## Calculated maximum shift of a host atom, outward shift of the neighbours and gap between filled and empty levels of point defects in crystals that contain oxygen

The table below lists the maximum shift of a host atom, outward shift of the neighbours and gap between filled and empty levels of 9 point defects in crystals that contain oxygen. I calculate all values with PBE in VASP 6.6.1.

| crystal | crystal structure | defect | max. shift of a host atom (Å) | mean outward shift of neighbours (Å) | gap between filled and empty levels (eV) |
|---|---|---|---|---|---|
| CrAuO2 | R-3m | O vacancy, cell of 27 atoms | 0.957 | -0.245 | 0.83 |
| SnSiO4 | Cmmm | Si-on-Sn antisite, cell of 24 atoms | 0.241 | -0.168 | 1.72 |
| NaTiSi2O6 | C2/c | O vacancy (site 2 of 3), cell of 39 atoms | 0.220 | -0.213 | 0.26 |
| CdO | rock salt | Cd vacancy, cell of 31 atoms | 0.177 | 0.177 | 0.00 |
| Sc2AlGaO6 | R3 | Al-on-Sc antisite (site 1 of 2), cell of 40 atoms | 0.157 | -0.121 | 4.22 |
| Mg4SiGeO8 | P3m1 | O vacancy (site 3 of 4), cell of 27 atoms | 0.132 | -0.132 | 2.73 |
| AlCuO2 | P6_3/mmc | Cu vacancy, cell of 31 atoms | 0.049 | 0.049 | 0.00 |
| Mg3Zn5O8 | Pm | Mg-on-Zn antisite (site 2 of 5), cell of 32 atoms | 0.031 | -0.020 | 1.69 |
| Mg7ZnO8 | P2/m | O vacancy (site 1 of 4), cell of 31 atoms | 0.016 | 0.013 | 1.38 |

Of all the crystals here, the Cd vacancy in CdO comes out with the largest outward shift of the neighbours (0.177 Å), while the O vacancy in CrAuO2 has the smallest (-0.245 Å). I see a tendency for the maximum shift of a host atom to be smaller in crystals whose outward shift of the neighbours is larger. Compare the Cd vacancy in CdO with the Mg-on-Zn antisite in Mg3Zn5O8. The outward shift of the neighbours is 0.177 Å for the Cd vacancy in CdO and -0.020 Å for the Mg-on-Zn antisite in Mg3Zn5O8. The maximum shift of a host atom is 0.177 Å and 0.031 Å. So the Cd vacancy in CdO has the larger outward shift of the neighbours and yet the larger maximum shift of a host atom. The crystals that contain silicon (3 of them) have a mean outward shift of the neighbours of -0.171 Å, the others one of -0.025 Å.